## Calculated mean nearest-neighbour distance, density and band gap for crystals of space group I-4m2

For 15 crystals of space group I-4m2 I calculated the mean nearest-neighbour distance, density and band gap with rSCAN in VASP. The results are in the table that follows. I derived the mean atomic mass from each formula. It is not an output of the calculations.

| crystal | mean nearest-neighbour distance (Å) | mean atomic mass (u) | density (g/cm³) | band gap (eV) |
|---|---|---|---|---|
| HfTiO4 | 1.98 | 48.4 | 6.4 | 2.652 |
| GeSb2Te4 | 3.01 | 118.1 | 6.1 | 0.000 |
| ZnCd4Se5 | 2.60 | 91.0 | 5.5 | 1.072 |
| Al2InAs2N | 2.25 | 55.4 | 4.8 | 0.000 |
| Sc2AlInN4 | 2.13 | 36.0 | 5.4 | 1.825 |
| AlGa2P3 | 2.36 | 43.2 | 3.5 | 1.905 |
| PdPtSi | 2.47 | 109.9 | 11.8 | 0.000 |
| Ga5Sb4As | 2.61 | 91.1 | 5.5 | 0.266 |
| GeBiSbS4 | 2.74 | 75.9 | 5.3 | 0.000 |
| In3Sb2As | 2.76 | 110.5 | 5.6 | 0.000 |
| Sc2GaInN4 | 2.17 | 41.3 | 6.1 | 2.080 |
| InSi | 2.77 | 71.5 | 5.6 | 0.000 |
| Cd4HgSe5 | 2.66 | 104.5 | 6.0 | 0.595 |
| AlIn2Sb2As | 2.68 | 95.8 | 5.1 | 0.410 |
| AlIn2P3 | 2.47 | 58.3 | 4.1 | 1.770 |

I see a tendency for the mean nearest-neighbour distance to follow the mean atomic mass: where the mean atomic mass is higher, the mean nearest-neighbour distance is mostly larger too. I find that PdPtSi and InSi break the tendency. PdPtSi has the higher mean atomic mass (109.9 u to 71.5 u), while its mean nearest-neighbour distance, 2.47 Å, is smaller than that of InSi, 2.77 Å. GeSb2Te4 has the largest mean nearest-neighbour distance in the table, at 3.01 Å, and HfTiO4 the smallest mean nearest-neighbour distance, at 1.98 Å.